Calculated maximum zone-centre phonon frequency without LO shift and elastic constant C11 for crystals of three elements

The table lists the maximum zone-centre phonon frequency without LO shift and elastic constant C11 of 16 crystals of three elements, calculated with LDA in GPAW.

```
crystal                    max. phonon at Γ, no LO shift (cm⁻¹)  C11 (GPa)
RbPbI3 (cubic perovskite)                                   104       50.5
Ga2CuIr (Heusler)                                           193      191.0
TiTaNb2 (Heusler)                                           215      230.6
BaMg2Bi2 (P-3m1)                                            229       71.8
RbScSe2 (R-3m)                                              276       86.9
NaCdP (P6_3mc)                                              292      112.2
ZrPI (P3m1)                                                 325      101.1
MnCrAl2 (Heusler)                                           349      220.2
BaLiAs (P6_3/mmc)                                           351       87.9
LiAlSe2 (R-3m)                                              414      143.5
GaAlP2 (P3m1)                                               442      162.9
AlInO3 (R32)                                                684      381.9
AlInO3 (R3c)                                                700      399.6
AlAuO2 (R-3m)                                               717      342.4
TaBeSi (P6_3/mmc)                                           734      372.5
B2PN (P3m1)                                                 979      475.3
```

In most cases, the elastic constant C11 is higher where the maximum zone-centre phonon frequency without LO shift is higher. BaLiAs and TiTaNb2 run counter to this trend. The maximum zone-centre phonon frequency without LO shift is 351 cm⁻¹ for BaLiAs and 215 cm⁻¹ for TiTaNb2, whereas the elastic constant C11 is 87.9 GPa and 230.6 GPa, so that the elastic constant C11 of BaLiAs is lower despite its higher maximum zone-centre phonon frequency without LO shift.

A similar departure occurs for ZrPI and Ga2CuIr. Although ZrPI has the higher maximum zone-centre phonon frequency without LO shift (325 cm⁻¹, compared with 193 cm⁻¹ for Ga2CuIr), the elastic constant C11 of ZrPI is lower, at 101.1 GPa against 191.0 GPa. The 3 crystals that contain oxygen have a mean elastic constant C11 of 374.6 GPa, the others one of 177.4 GPa.